For 9 crystals with the wurtzite structure, the Fermi velocity and density of states near the Fermi level were calculated with r2SCAN in VASP, and the results are collected below. The geometries were taken from an earlier relaxation with PBEsol, a method different from the one used here. The column with the mean atomic mass comes from the formula of each crystal, not from the calculations.

```
crystal  mean atomic mass (u)  mean Fermi velocity (×10⁵ m/s)  DOS within 0.2 eV of the Fermi level (states/eV per atom)
IrSi                      110                           6.199                                                      0.487
CuO                        40                           2.457                                                      1.083
PtTe                      161                           5.959                                                      0.741
NbN                        53                           3.393                                                      0.255
VN                         32                           2.429                                                      0.442
TaN                        97                           2.914                                                      0.191
MnN                        34                           4.052                                                      0.504
PtSi                      112                           9.796                                                      0.303
WN                         99                           4.145                                                      0.648
```

In this table, the mean atomic mass and the density of states near the Fermi level show no clear relation to each other.